VASP calculations with PBE gave the density and mean nearest-neighbour distance of the 11 crystals of space group P2_13 set out in the table. The mean atomic mass given in the table is simply taken from the formula of each crystal.

```
crystal  mean atomic mass (u)  density (g/cm³)  mean nearest-neighbour distance (Å)
PtBiTe                 177.22           11.394                                2.789
HgPd                   153.50           13.571                                2.826
OsSi                   109.16           13.170                                2.387
RuTeSe                 102.55            8.430                                2.576
In2AsP                  83.88            5.449                                2.597
CoSbS                   70.92            7.081                                2.395
NiSbS                   70.84            6.682                                2.441
CoGe                    65.78            8.772                                2.381
NiGe                    65.66            8.220                                2.474
Ga2AsP                  61.34            4.966                                2.394
NiSi                    43.39            6.248                                2.365
```

The largest mean nearest-neighbour distance in the table belongs to HgPd (2.826 Å), and the smallest to NiSi (2.365 Å). On the whole, crystals with a larger mean nearest-neighbour distance also have a higher mean atomic mass. The tendency is not without exceptions. Compare NiGe and OsSi. Although NiGe has the larger mean nearest-neighbour distance (2.474 Å, with 2.387 Å for OsSi), its mean atomic mass is lower, at 65.66 u against 109.16 u. Another pair that goes against the trend is Ga2AsP and CoGe. The mean nearest-neighbour distance of Ga2AsP is larger (2.394 Å vs 2.381 Å), but its mean atomic mass of 61.34 u is lower than the 65.78 u of CoGe.